The following values of the distance to the site's neighbours and change in volume per atom refer to 12 point defects in crystals that contain molybdenum and were obtained from GFN1-xTB calculations performed with tblite 0.8.0.

| crystal | crystal structure | defect | mean distance to neighbours (Å) | change in volume (%) |
|---|---|---|---|---|
| Mo4Se3S5 | Pm | 20% Cl | 2.8355 | 3.182 |
| TaMo3Se8 | P-6m2 | Br-doped, cell of 36 atoms | 2.9826 | 1.079 |
| Ti4MoN5 | C2/m | C-doped, cell of 30 atoms | 2.1281 | 0.305 |
| WMoSe4 | P-3m1 | Br-doped, cell of 36 atoms | 2.7940 | 0.305 |
| W3MoSe8 | Pmm2 | S-doped, cell of 24 atoms | 2.4232 | −0.708 |
| WMo2Se3S3 | Cm | 11.1% P | 2.4753 | −1.087 |
| MoS2 | P6_3/mmc | 6.25% As, +2% biaxial strain in the (0001) plane | 2.6054 | −1.127 |
| MoSe2 | P6_3/mmc | P-doped, cell of 24 atoms | 2.4853 | −1.368 |
| NbMo3S8 | Pmm2 | Sb-doped, cell of 24 atoms | 2.7744 | −2.270 |
| WMo3Se3S5 | Pm | As-doped, cell of 24 atoms | 2.5883 | −3.001 |
| Mo2Se3S | Pmn2_1 | As-doped, cell of 24 atoms | 2.6173 | −3.547 |
| W3MoSe6S2 | P3m1 | 16.7% As | 2.5269 | −3.564 |

The change in volume per atom does not appear to follow the distance to the site's neighbours in any systematic way for the crystals listed here. With 3.182 %, Mo4Se3S5 with 20% Cl shows the largest change in volume per atom of the set, while W3MoSe6S2 with 16.7% As, with −3.564 %, shows the smallest.